The table lists the minimum direct gap, effective hole mass and effective electron mass of 8 crystals that contain aluminium, calculated with vdW-DF2 in SIESTA. Before these calculations, the structures were relaxed with PBE.

\begin{tabular}{lrrrr}
\hline
crystal & structure & minimum direct gap (eV) & hole mass (mₑ) & electron mass (mₑ) \\
\hline
AlGaIn2O6 & R3 & 2.02 & 1.801 & 0.22 \\
YAlIn2N4 & Cm & 1.13 & 1.441 & 0.16 \\
ScAlIn2N4 & Cm & 1.52 & 1.367 & 0.20 \\
AlIn2BN4 & Cm & 0.82 & 1.254 & 0.17 \\
YAl2InN4 & Cm & 1.91 & 0.709 & 0.22 \\
Al5As3P2 & R3m & 2.24 & 0.325 & 0.36 \\
AlGaIn2N4 & Cm & 0.88 & 0.300 & 0.12 \\
AlGaIn2P4 & R3m & 0.79 & 0.191 & 0.10 \\
\hline
\end{tabular}

A larger effective electron mass mostly goes with a larger minimum direct gap in this table. Compared with YAlIn2N4, AlIn2BN4 goes against the tendency. Its effective electron mass is larger (0.17 mₑ against 0.16 mₑ), but its minimum direct gap is smaller (0.82 eV against 1.13 eV). Of all entries, Al5As3P2 has the largest minimum direct gap (2.24 eV) and AlGaIn2P4 the smallest minimum direct gap (0.79 eV).

Whether all of these crystals can be made is not shown by the calculations. Some exist only on paper.